## Table of degree of spin polarisation near the Fermi level, mean nearest-neighbour distance and maximum atomic spin moment for crystals of two elements

The table below lists the degree of spin polarisation near the Fermi level, mean nearest-neighbour distance and maximum atomic spin moment I have calculated so far for 7 crystals of two elements, using PBE+D2 in Quantum ESPRESSO.

<table>
<tr><th>crystal</th><th>degree of spin polarisation (%)</th><th>mean nearest-neighbour distance (Å)</th><th>max. spin moment of an atom (μB)</th></tr>
<tr><td>Co2Te3 (R-3)</td><td>24.83</td><td>2.56</td><td>0.71</td></tr>
<tr><td>FeTe (NiAs type)</td><td>35.76</td><td>2.60</td><td>1.99</td></tr>
<tr><td>FeSe (NiAs type)</td><td>38.91</td><td>2.50</td><td>2.17</td></tr>
<tr><td>FePd (WC type)</td><td>71.12</td><td>2.65</td><td>2.91</td></tr>
<tr><td>AlFe (CsCl type)</td><td>74.55</td><td>2.46</td><td>0.71</td></tr>
<tr><td>Cr2Te3 (R-3)</td><td>83.27</td><td>2.72</td><td>3.13</td></tr>
<tr><td>NiPd (WC type)</td><td>83.50</td><td>2.59</td><td>0.81</td></tr>
</table>

Among these results, AlFe has the smallest mean nearest-neighbour distance (2.46 Å) and Cr2Te3 the largest mean nearest-neighbour distance (2.72 Å). Broadly, a crystal with a larger maximum atomic spin moment also has a larger mean nearest-neighbour distance in these results. The trend does not hold for FeSe and NiPd. Although the maximum atomic spin moment of FeSe is larger (2.17 μB compared with 0.81 μB), its mean nearest-neighbour distance of 2.50 Å is smaller than the 2.59 Å of NiPd.